# Crystals of space group C2/m that contain oxygen and their maximum atomic spin moment and volume per atom

For 16 crystals of space group C2/m that contain oxygen, maximum atomic spin moment and volume per atom were calculated with VASP 6.6.1 at the PBE+U level, and the results are collected below.

| crystal | max. spin moment of an atom (μB) | volume per atom (Å³) |
|---|---|---|
| Li2V3InO8 | 1.85 | 11.6 |
| Hf9MnO20 | 3.19 | 12.4 |
| Ti3MnTl2O9 | 3.11 | 14.3 |
| Cr4Bi2O9F2 | 2.75 | 12.2 |
| Mn2Ag3PdO6 | 3.90 | 13.4 |
| CrCoCu2O4 | 2.97 | 10.4 |
| Li3Cr2SbO6 | 3.71 | 10.6 |
| Li2NiO2F | 1.13 | 8.5 |
| Na2Nb4Fe2O13 | 3.73 | 14.2 |
| CsNi2P6O18 | 1.74 | 14.7 |
| KNa7Ni2O6 | 1.63 | 15.9 |
| FeMoPb2O6 | 4.30 | 13.0 |
| Li3Fe2BiO6 | 4.25 | 11.1 |
| KLi7Fe2O6 | 3.65 | 11.7 |
| Lu2Y3V2O12 | 0.56 | 12.7 |
| V2MnCu3O6 | 4.13 | 12.0 |

Ranked by volume per atom, KNa7Ni2O6 stands at the top with 15.9 Å³ and Li2NiO2F at the bottom with 8.5 Å³. No clear connection between volume per atom and maximum atomic spin moment appears in these results. The volume per atom of Li2V3InO8 (11.6 Å³) is close to that of KLi7Fe2O6 (11.7 Å³), but the maximum atomic spin moment is not: 1.85 μB compared with 3.65 μB.